Elastic constant C44, minimum optical phonon frequency and bulk modulus in a set of crystals of three elements

Below are the elastic constant C44, minimum optical phonon frequency and bulk modulus of 10 crystals of three elements. They were calculated with PET-OMat-S. The program was UPET. Mean atomic mass comes directly from the formula. The calculations do not produce it.

| crystal | C44 (GPa) | min. optical phonon at Γ (cm⁻¹) | bulk modulus (GPa) | mean atomic mass (u) |
|---|---|---|---|---|
| SmNi2Si3 (P6/mmm) | 61.78 | 126 | 130.4 | 58.7 |
| VCo2Si2 (I4/mmm) | 47.64 | 116 | 187.6 | 45.0 |
| FeNi3Pt4 (P4mm) | 105.78 | 85 | 158.5 | 126.5 |
| NaCo4Sb12 (Im-3) | 38.98 | 69 | 80.0 | 101.2 |
| MnWF6 (R-3) | 20.86 | 63 | 12.4 | 44.1 |
| LiFeN (P6_3mc) | 20.25 | 58 | 74.7 | 25.6 |
| ZnCr4Ga (P4/nmm) | 67.53 | 57 | 77.5 | 57.2 |
| CaZnSn2 (P4/mmm) | 17.24 | 49 | 43.0 | 85.7 |
| TaSnS8 (P422) | 15.70 | 46 | 42.0 | 55.6 |
| Cu2IBr (R3m) | 9.90 | 29 | 41.3 | 83.5 |

Crystals with a higher elastic constant C44 mostly have a higher bulk modulus as well. MnWF6 and CaZnSn2 go against this tendency. The elastic constant C44 of MnWF6 is higher, at 20.86 GPa against 17.24 GPa. Yet its bulk modulus is lower, at 12.4 GPa against 43.0 GPa.

The comparison of ZnCr4Ga with VCo2Si2 also runs against the tendency. The elastic constant C44 is 67.53 GPa for ZnCr4Ga and 47.64 GPa for VCo2Si2, so it is higher for ZnCr4Ga. The bulk modulus is 77.5 GPa for ZnCr4Ga and 187.6 GPa for VCo2Si2, so it is lower for ZnCr4Ga. The elastic constant C44 ranges from 9.90 GPa for Cu2IBr to 105.78 GPa for FeNi3Pt4.